# Selected films with (100) faces: calculated mean nearest-neighbour distance, band gap and ionisation energy

Values of mean nearest-neighbour distance, band gap and ionisation energy are given for 7 films with (100) faces. They were obtained from PBE calculations run in VASP.

```
crystal        crystal structure                     film  mean nearest-neighbour distance (Å)  band gap (eV)  ionisation energy (eV)
Sc5InN6(100)                C2/m                   14.4 Å                               2.1810          0.186                   3.471
AlGaInN3(100)                  –  10 Å, Ga at the surface                               1.9469          1.028                   5.535
Cu3I2Br(100)                Imm2                    6.3 Å                               2.4611          1.110                   5.043
Ga2InN3(100)              Cmc2_1                   10.0 Å                               1.9539          1.155                   6.059
Mg2Zn3O5(100)               C2/m                   10.2 Å                               2.0762          1.167                   5.150
AlGaWO6(100)             P-42_1m                    9.2 Å                               1.8621          1.407                   7.533
MgZnF4(100)                 Cmmm                   16.8 Å                               2.0061          4.263                   8.895
```

The table shows a broad positive relation between ionisation energy and band gap: a higher ionisation energy usually accompanies a larger band gap. An exception is AlGaInN3(100): its ionisation energy is higher than that of Cu3I2Br(100) (5.535 eV against 5.043 eV), yet its band gap is smaller (1.028 eV against 1.110 eV). No crystal in the table exceeds MgZnF4(100) in band gap (4.263 eV), and none falls below Sc5InN6(100) (0.186 eV). Crystals that contain indium (3 in the table) average 0.790 eV in band gap, against 1.987 eV for the others.